# Band gaps for a set of crystals that contain fluorine

Calculations with rSCAN, carried out in GPAW, yielded the band gaps of the 7 crystals that contain fluorine shown in the table. Prior to these calculations, the structures were relaxed with PBEsol. Unlike the other columns, the mean atomic mass is derived directly from the formula rather than calculated.

\begin{tabular}{lrr}
\hline
crystal & mean atomic mass (u) & band gap (eV) \\
\hline
KAlF4 (P4/mbm) & 23.68 & 8.05 \\
NaMgF3 (Cmcm) & 20.86 & 7.77 \\
KF (rock salt) & 29.05 & 6.89 \\
CsNbF6 (R-3) & 42.48 & 6.11 \\
SrBrF (P4/nmm) & 62.17 & 5.72 \\
PbBrF (P4/nmm) & 102.03 & 2.96 \\
Ni2PF (R-3m) & 41.84 & 0.00 \\
\hline
\end{tabular}

Among the crystals listed, KAlF4 has the largest band gap, at 8.05 eV, and Ni2PF the smallest, at 0.00 eV. In most cases, the mean atomic mass is lower where the band gap is larger. One departure is seen for SrBrF, whose band gap of 5.72 eV is larger than the 0.00 eV of Ni2PF, while its mean atomic mass of 62.17 u is higher than the 41.84 u of Ni2PF.